## Results for crystals of space group I4/mmm: volume per atom and density

Calculated with SevenNet-0 in SevenNet 0.13.0, the volume per atom and density of 14 crystals of space group I4/mmm are collected in the table below. No calculation is involved in the mean atomic mass, which is taken from the formula.

| crystal | volume per atom (Å³) | density (g/cm³) | mean atomic mass (u) |
|---|---|---|---|
| Ba3Sc2O5F2 | 16.6 | 5.179 | 51.7 |
| SrLa2Cu2O6 | 13.6 | 6.516 | 53.5 |
| Lu2MgO4 | 11.7 | 8.905 | 62.6 |
| La2Cu2PbO6 | 13.8 | 7.731 | 64.4 |
| ZnPb2F6 | 14.6 | 7.515 | 66.0 |
| SrPb2F6 | 18.8 | 6.039 | 68.4 |
| LaScSi | 25.5 | 4.608 | 70.7 |
| CdPb2F6 | 16.1 | 7.327 | 71.2 |
| Fe2Ni5Ir | 11.5 | 10.765 | 74.7 |
| TaSi2 | 15.0 | 8.735 | 79.0 |
| HgPb2F6 | 16.8 | 8.022 | 81.0 |
| Hf4N3 | 13.3 | 13.452 | 108.0 |
| SrIn4 | 30.2 | 6.006 | 109.4 |
| Zr2Pb3Se7 | 28.9 | 6.504 | 113.1 |

As a rule, a higher density goes with a smaller volume per atom in this table, though not in every case. Compared with SrLa2Cu2O6, HgPb2F6 has the higher density (8.022 g/cm³ against 6.516 g/cm³), yet its volume per atom, at 16.8 Å³ against 13.6 Å³, is larger. The higher density of HgPb2F6 compared with SrLa2Cu2O6, despite its larger volume per atom, follows from its heavier atoms: the mean atomic mass is 81.0 u for HgPb2F6 and 53.5 u for SrLa2Cu2O6. Density being mean atomic mass over volume per atom, the heavier atoms outweigh the extra room. Similarly, the density of Zr2Pb3Se7 (6.504 g/cm³) is higher than that of Ba3Sc2O5F2 (5.179 g/cm³), and yet the volume per atom of Zr2Pb3Se7, 28.9 Å³, is larger than the 16.6 Å³ of Ba3Sc2O5F2. Comparing Zr2Pb3Se7 and Ba3Sc2O5F2, the larger volume per atom of Zr2Pb3Se7 would lower its density, but its atoms are heavier on average (113.1 u against 51.7 u). As density is the mean atomic mass over the volume per atom, this makes Zr2Pb3Se7 the denser of the two. The largest volume per atom in the table belongs to SrIn4 (30.2 Å³), the smallest to Fe2Ni5Ir (11.5 Å³). Whether every crystal listed here can actually be made is not settled by these calculations. Some are known only on paper.